For 13 films with (110) faces that contain silicon, work function, density of states near the Fermi level and surface energy were computed. The method was PBEsol, and the program was Quantum ESPRESSO 7.5. The table shows the results.

\begin{tabular}{lrrrrr}
\hline
crystal & crystal structure & film & work function (eV) & DOS within 0.2 eV of the Fermi level (states/eV per atom) & surface energy (J/m²) \\
\hline
NiSiGe(110) & half-Heusler & 3.9 Å & 4.56 & 0.399 & 1.21 \\
WSi2(110) & I4/mmm & 6.8 Å & 4.43 & 0.698 & 2.53 \\
RuSi(110) & CsCl type & 16.5 Å & 5.04 & 0.309 & 1.91 \\
BeOs2Si(110) & Heusler & 8.1 Å & 5.07 & 0.732 & 2.69 \\
BaCaSi4(110) & C222\_1 & 13.0 Å & 2.77 & 0.335 & 0.77 \\
WMoSi2Ge2(110) & C2/m & 9.0 Å & 4.95 & 0.495 & 2.08 \\
MnCo2Si(110) & Heusler & 3.9 Å & 4.76 & 0.911 & 2.47 \\
CoNiSiGe(110) & Pmm2 & 6.7 Å & 4.80 & 0.702 & 1.30 \\
HfTiSi2(110) & Pmc2\_1 & 9.0 Å & 3.45 & 0.740 & 2.33 \\
VRuSi(110) & half-Heusler & 6.0 Å & 4.31 & 1.322 & 2.17 \\
ScNbSi4(110) & F222 & 6.4 Å & 4.08 & 0.678 & 2.22 \\
TiMoSi4(110) & F222 & 8.1 Å & 4.31 & 0.514 & 2.60 \\
TaNiSi(110) & half-Heusler & 7.9 Å & 4.91 & 0.410 & 2.08 \\
\hline
\end{tabular}

The work function and the density of states near the Fermi level show no clear relation in this table.